Calculated transverse speed of sound and Young's modulus of crystals of space group P-1

Listed here are 13 crystals of space group P-1 together with their transverse speed of sound and Young's modulus, each obtained from a MACE-MPA-0 calculation in MACE.

| crystal | transverse speed of sound (km/s) | Young's modulus (GPa) |
|---|---|---|
| CsKTl2O2 | 1.215 | 24 |
| Ba2NaCu2AgO4 | 1.596 | 36 |
| ZnAgP2HO7 | 2.224 | 51 |
| Li4SnO4 | 3.359 | 102 |
| SrCaMg2O8 | 3.325 | 104 |
| In2AsO5 | 2.659 | 104 |
| Fe2SbAsS2 | 3.650 | 216 |
| ZrHf3O8 | 3.179 | 232 |
| YSc8InN10 | 5.357 | 333 |
| ZrSi2GeO8 | 5.169 | 336 |
| HfSi2GeO8 | 4.751 | 360 |
| TiSi2GeO8 | 5.803 | 387 |
| Cr2WMoSi8 | 5.016 | 399 |

The Young's modulus and the transverse speed of sound tend to rise together: a higher Young's modulus usually comes with a higher transverse speed of sound. Not every pair follows the pattern. For ZrHf3O8 and Li4SnO4, the Young's moduli are 232 GPa and 102 GPa, so ZrHf3O8 has the higher Young's modulus, yet the transverse speeds of sound are 3.179 km/s and 3.359 km/s, and the transverse speed of sound of ZrHf3O8 is the lower one. The transverse speed of sound is highest for TiSi2GeO8 and lowest for CsKTl2O2, with values of 5.803 km/s and 1.215 km/s.